## Films that contain sulfur: electron affinity and band gap

Calculated data: electron affinity and band gap of 14 films that contain sulfur. Method: PBEsol. Program: VASP.

| crystal | crystal structure | film | electron affinity (eV) | band gap (eV) |
|---|---|---|---|---|
| Mg2ZnSe2S(100) | Cmc2_1 | 6.2 Å | 3.252 | 2.588 |
| Zn4CdSeS4(11-20) | R3m | 3.9 Å | 3.481 | 2.521 |
| LiInS2(11-20) | – | 8 Å, S at the surface | 3.916 | 2.482 |
| ZnGaPS(11-20) | R3m | 3.8 Å | 3.389 | 2.454 |
| Zn2SeS(110) | – | 8 Å, S at the surface | 3.916 | 1.921 |
| Mg2SeS(010) | Pmmn | 21.3 Å | 3.106 | 1.879 |
| Zn4HgS5(11-20) | R3m | 7.7 Å | 4.113 | 1.837 |
| CdS(110) | zinc blende | 8.3 Å | 4.334 | 1.666 |
| ZrTiS4(010) | P2_1/m | 3.7 Å | 4.985 | 1.363 |
| AgBiS2(11-20) | R-3m | 4.0 Å | 3.457 | 1.288 |
| Sc2CS(11-20) | P3m1 | 5.6 Å | 2.489 | 1.060 |
| Cu2S(001) | P4_32_12 | 10.4 Å | 3.577 | 1.047 |
| Hg5TeSe2S2(100) | Imm2 | 4.3 Å | 4.280 | 0.862 |
| Na2In3AgS6(010) | C2/m | 5.7 Å | 3.534 | 0.556 |

Band gap ranges from 0.556 eV for Na2In3AgS6(010) to 2.588 eV for Mg2ZnSe2S(100). There is no clear link between band gap and electron affinity here. For Sc2CS(11-20) and Cu2S(001), the band gap is close (1.060 eV, 1.047 eV). The electron affinity is 2.489 eV for Sc2CS(11-20) and 3.577 eV for Cu2S(001). Split the table by whether the crystals contain zinc. The 5 that do have a mean band gap of 2.264 eV. The others average 1.356 eV.